Crystals with the rutile structure: minimum optical phonon frequency, maximum zone-centre phonon frequency without LO shift and lattice parameter a

The table lists the minimum optical phonon frequency, maximum zone-centre phonon frequency without LO shift and lattice parameter a of 8 crystals with the rutile structure. All values were calculated with PW91 in SIESTA.

```
crystal  min. optical phonon at Γ (cm⁻¹)  max. phonon at Γ, no LO shift (cm⁻¹)   a (Å)
SiO2                              192.26                                913.72  4.2360
GeO2                               91.64                                777.15  4.5082
TiO2                              -56.92                                776.95  4.6371
HfO2                               91.90                                774.68  4.8606
SnO2                               72.65                                701.82  4.8658
MnF2                              -55.04                                467.47  4.8685
WO2                               138.48                                713.62  5.0021
PbO2                              -93.60                                569.54  5.1181
```

In this table, the lattice parameter a mostly falls as the maximum zone-centre phonon frequency without LO shift rises. A few crystals may depart from this. An example against the trend is WO2. Its maximum zone-centre phonon frequency without LO shift of 713.62 cm⁻¹ exceeds the 701.82 cm⁻¹ of SnO2. Its lattice parameter a of 5.0021 Å is nonetheless larger than that of SnO2, which is 4.8658 Å.

The lattice parameter a of PbO2 is the largest in this set, at 5.1181 Å. At the other end, SiO2 has a lattice parameter a of 4.2360 Å. The lattice parameter a grows steadily along SiO2 4.2360 Å, GeO2 4.5082 Å, SnO2 4.8658 Å, PbO2 5.1181 Å. Only one element changes, moving down a single group. A negative entry among the phonon frequencies marks an imaginary mode. Such a mode means that this form of the structure is not stable.